The table lists band gap, ionisation energy and electron affinity for 9 films with (110) faces. All values were calculated with PBE0@PBE in GPAW 26.7.0. Geometry: relaxed with LDA before the calculations shown here.

```
crystal        crystal structure                    film  band gap (eV)  ionisation energy (eV)  electron affinity (eV)
CaF2(110)               fluorite                  20.7 Å           8.38                     8.9                    0.48
CsRb2Cl3(110)                  –  8 Å, Rb at the surface           6.27                     7.0                    0.74
BaS(110)               rock salt                   4.4 Å           4.03                     5.0                    1.00
SiC(110)             zinc blende         9.2 Å, H-capped           3.62                     6.1                    2.47
Ta2O5(110)                  Cmmm                  11.0 Å           4.98                     8.1                    3.10
InSb(110)                      –  9 Å, Sb at the surface           1.92                     5.2                    3.25
GaN(110)             zinc blende                  11.0 Å           3.61                     6.9                    3.34
GaSb(110)            zinc blende                  12.8 Å           1.64                     5.1                    3.43
SiS2(110)                  I-42d                   9.5 Å           4.16                     7.8                    3.61
```

Sort the crystals by electron affinity. The band gap then mostly falls along the list. So a larger electron affinity tends to go with a smaller band gap. SiS2(110) and InSb(110) are one exception. The electron affinity of SiS2(110) is larger (3.61 eV against 3.25 eV). But its band gap is larger (4.16 eV against 1.92 eV). Ta2O5(110) versus BaS(110) is likewise an exception. Electron affinity: 3.10 eV for Ta2O5(110), 1.00 eV for BaS(110). So Ta2O5(110) has the larger electron affinity. Band gap: 4.98 eV for Ta2O5(110), 4.03 eV for BaS(110). So its band gap is larger. The largest electron affinity in the table belongs to SiS2(110). The smallest belongs to CaF2(110).